**Calculated formation energy, density and lattice parameter a for crystals of space group P4/mmm that contain selenium**

Here are 12 crystals of space group P4/mmm that contain selenium. For each I give the formation energy, density and lattice parameter a as I calculated them at the rev-vdW-DF2 level with VASP 6.6.1.

```
crystal	formation energy (eV/atom)	density (g/cm³)	a (Å)
Cd2SeS	-0.5414	6.392	3.950
Cd4Se3S	-0.5136	6.629	3.992
Pb2TeSe	-0.4520	8.027	4.494
Pb2SeS	-0.6064	7.802	4.293
Sn2TeSe	-0.3589	6.153	4.392
Pb4Se3S	-0.5864	7.947	4.325
Cd4TeSe3	-0.4149	6.904	4.107
Ge2TeSe	-0.1339	5.906	4.120
Pb4SeS3	-0.6309	7.652	4.251
Cd2TeSe	-0.3486	6.964	4.167
Cd4SeS3	-0.5840	6.143	3.910
Ge2SeS	-0.2826	5.019	3.914
```

- The spread in density is set by Pb2TeSe, at 8.027 g/cm³, and Ge2SeS, at 5.019 g/cm³.
- As far as I can see, density and lattice parameter a tend to rise together here.
- Compare Cd2TeSe with Sn2TeSe. The density of Cd2TeSe is 6.964 g/cm³, that of Sn2TeSe 6.153 g/cm³, but the lattice parameter a of Cd2TeSe, 4.167 Å, is smaller than that of Sn2TeSe, 4.392 Å.
- In Ge2TeSe 5.906 g/cm³, Sn2TeSe 6.153 g/cm³, Pb2TeSe 8.027 g/cm³, each step down the group gives a larger value of density.
- Among the 4 crystals that contain lead, the mean density is 7.857 g/cm³, compared with 6.264 g/cm³ for the remaining ones.